Longitudinal speed of sound and estimated Vickers hardness in crystals that contain silicon

We use UPET to calculate, with PET-OMat-S, the longitudinal speed of sound and estimated Vickers hardness of 9 crystals that contain silicon. The table collects the results.

```
crystal     structure  longitudinal speed of sound (km/s)  estimated Vickers hardness (GPa)
SiGe            P-6m2                               6.101                                 8
Si3GeC2          P3m1                               7.332                                 8
SiGe      zinc blende                               6.135                                 8
Si9C              R3m                               8.473                                 9
SiGeSnN4       P2_1/m                               7.259                                11
Si2SnC3          P3m1                               8.523                                20
Si6SnC7           R3m                               9.926                                23
Si6SnC7         I-4m2                              10.144                                24
SiC            P6_3mc                              12.037                                28
```

The longitudinal speed of sound is highest for SiC and lowest for SiGe (P-6m2): 12.037 km/s against 6.101 km/s. Where the estimated Vickers hardness is higher, the longitudinal speed of sound tends to be higher too.

The tendency fails for SiGeSnN4 against Si3GeC2: the estimated Vickers hardness of SiGeSnN4 is higher (11 GPa versus 8 GPa), and still its longitudinal speed of sound is lower (7.259 km/s versus 7.332 km/s). If we take the 4 crystals that contain germanium, their longitudinal speed of sound averages 6.707 km/s. The rest average 9.821 km/s.